The table below gives the density, Fermi velocity and volume per atom of 18 crystals that contain palladium, calculated with WC in SIESTA.

```
crystal             density (g/cm³)  mean Fermi velocity (×10⁵ m/s)  volume per atom (Å³)
Ta2AuPd (Pmmm)               16.817                            5.77                16.423
AgPd3 (I4/mmm)               11.704                            2.37                15.150
CuAgPdBi (F-43m)             11.374                            7.99                17.768
FePd3 (Pmmm)                 11.102                            3.93                14.027
TiPd3 (Cu3Au type)           10.512                            2.52                14.498
GaAuPdSb (P3m1)              10.321                            8.34                19.905
FePd (P4/mmm)                10.102                            4.90                13.336
YPd3 (Cu3Au type)            10.090                            4.38                16.793
InCd2Pd (F-43m)               9.938                           12.43                18.634
AuPdSiSb (P3m1)               9.608                            8.54                19.584
LiPd2Sb (Heusler)             8.960                            8.00                15.824
AlCuAgPd (F-43m)              8.909                           10.96                14.203
LiPd2Ge (Heusler)             8.891                            7.24                13.653
LiGa2Pd (Heusler)             7.314                           10.34                14.349
Mg2InPd (F-43m)               6.115                           11.40                18.319
Li2InPd (F-43m)               6.074                            8.91                16.069
Mg2ZnPd (Heusler)             5.629                           11.50                16.254
LiMg2Pd (Heusler)             4.020                            8.45                16.725
```

If we sort the table by density, Ta2AuPd comes out on top with 16.817 g/cm³ and LiMg2Pd at the bottom with 4.020 g/cm³. Compare density and Fermi velocity and you find that the higher the density, the lower the Fermi velocity, in most but not all cases. A counterexample is InCd2Pd, which has a higher density than LiMg2Pd (9.938 g/cm³ against 4.020 g/cm³) and still a Fermi velocity that is higher (12.43 ×10⁵ m/s against 8.45 ×10⁵ m/s). The 3 crystals that contain magnesium have a mean density of 5.255 g/cm³. For the others the mean is 10.114 g/cm³.